## Table of density of states near the Fermi level and longitudinal speed of sound for crystals that contain tungsten

The density of states near the Fermi level and longitudinal speed of sound given here for 16 crystals that contain tungsten were calculated, with PBE as the method and the unnamed code as the code.

\begin{tabular}{lrr}
\hline
crystal & DOS within 0.2 eV of the Fermi level (states/eV per atom) & longitudinal speed of sound (km/s) \\
\hline
HfWO4 (Cmmm) & 0.763 & 5.9 \\
HfWC2 (P4/mmm) & 0.360 & 6.3 \\
Nb2WCN2 (P3m1) & 0.187 & 7.7 \\
WMo (Cmme) & 0.552 & 5.6 \\
WN (WC type) & 0.519 & 6.1 \\
ReW3 (P2/m) & 0.727 & 5.1 \\
NiPtW2 (Pmmm) & 0.825 & 4.8 \\
WMoSi2Ge2 (Cmmm) & 0.162 & 6.6 \\
V2W (cubic Laves) & 0.550 & 5.7 \\
Rb2WCl6 (Fm-3m) & 1.345 & 2.2 \\
WSi3C4 (P3m1) & 0.230 & 8.4 \\
AlCo2W (P4/mmm) & 0.476 & 6.1 \\
HfWSiGe (Pmmm) & 0.553 & 4.7 \\
TaWMoN3 (R3) & 0.503 & 6.7 \\
TaW3 (R-3m) & 0.363 & 4.9 \\
HfPdWSi (Pmmm) & 0.560 & 4.7 \\
\hline
\end{tabular}

At the top of the range in longitudinal speed of sound sits WSi3C4 with 8.4 km/s, and at the bottom Rb2WCl6 with 2.2 km/s. As a rule, the density of states near the Fermi level tends to be lower where the longitudinal speed of sound is higher. Compare HfWO4 and TaW3: HfWO4 has a higher longitudinal speed of sound, 5.9 km/s against 4.9 km/s, and still its density of states near the Fermi level of 0.763 states/eV per atom is higher than the 0.363 states/eV per atom of TaW3. Splitting the table helps here: 3 crystals contain carbon, with a mean longitudinal speed of sound of 7.5 km/s, while the other crystals average 5.3 km/s.